# Values of Poisson's ratio, shear modulus, Debye temperature and mean nearest-neighbour distance in crystals of three elements

Here are 15 crystals of three elements with their Poisson's ratio, shear modulus, Debye temperature and mean nearest-neighbour distance. The values were calculated with PET-OMAD-S, using UPET 0.3.1.

```
crystal                     Poisson's ratio  shear modulus (GPa)  elastic Debye temperature (K)  mean nearest-neighbour distance (Å)
AlB5N6 (P31m)                        0.1801                267.5                        1535.14                                1.588
Nb3CN2 (C2/m)                        0.3011                131.9                         603.89                                2.171
TaNb5C6 (P-6m2)                      0.3099                114.2                         535.19                                2.253
Hf5Nb2N7 (C2/m)                      0.2615                145.0                         504.38                                2.201
GaInN2 (Pmc2_1)                      0.2966                 71.8                         461.66                                2.001
LaHfN2 (R-3m)                        0.2740                 93.9                         416.92                                2.340
NaInS2 (R-3m)                        0.2456                 29.3                         323.72                                2.695
Hf5Pt3Si8 (Pm)                       0.3313                 56.0                         297.88                                2.516
GeSn2S3 (P-3m1)                      0.3005                 28.9                         282.33                                2.780
Cu2AgSn (Pm)                         0.3586                 32.8                         249.84                                2.663
Be3HgTe4 (P-43m)                     0.2925                 26.2                         235.07                                2.505
Pt2BrN (P-4m2)                       0.3977                 26.7                         195.48                                2.161
CuAuSn2 (R3)                         0.3635                 25.6                         195.09                                2.636
CsPbBr3 (cubic perovskite)           0.3360                  7.4                         121.34                                3.180
La3ZnAg2 (P-3m1)                     0.4352                  7.1                         111.95                                3.210
```

On the whole, the mean nearest-neighbour distance goes down as the shear modulus goes up: where the shear modulus is higher, the mean nearest-neighbour distance is mostly smaller. Compare LaHfN2 with Pt2BrN: the shear modulus is 93.9 GPa for LaHfN2 and 26.7 GPa for Pt2BrN, so LaHfN2 has the higher shear modulus. Even so, its mean nearest-neighbour distance of 2.340 Å is larger than the 2.161 Å of Pt2BrN. The mean nearest-neighbour distance is largest for La3ZnAg2 (3.210 Å) and smallest for AlB5N6 (1.588 Å).